Table of minimum direct gap and lattice parameter a for crystals of space group Fm-3m that contain chlorine

Listed here are 8 crystals of space group Fm-3m that contain chlorine together with their minimum direct gap and lattice parameter a, each obtained from an LDA calculation in CP2K 2026.2.

```
crystal     minimum direct gap (eV)    a (Å)
K2SnCl6                        1.92   9.6584
Rb2SnCl6                       2.02   9.7852
Cs2SnCl6                       2.22  10.0242
Cs2YAgCl6                      3.82  10.3909
Cs2AlInCl6                     2.94  10.4021
K2LaAgCl6                      3.39  10.6054
Rb2LaAgCl6                     3.56  10.6258
Cs2LaAgCl6                     3.63  10.6687
```

Taken as a whole, the table shows a tendency for the minimum direct gap to be larger in crystals whose lattice parameter a is larger. K2LaAgCl6 goes against this trend. Its lattice parameter a is larger than that of Cs2YAgCl6, 10.6054 Å against 10.3909 Å. Yet its minimum direct gap is smaller, 3.39 eV against 3.82 eV. At 3.82 eV, the minimum direct gap of Cs2YAgCl6 is the largest listed here. The smallest value, 1.92 eV, is that of K2SnCl6. The series K2LaAgCl6 3.39 eV, Rb2LaAgCl6 3.56 eV, Cs2LaAgCl6 3.63 eV replaces one element by the next heavier one in its group, and the minimum direct gap increases each time.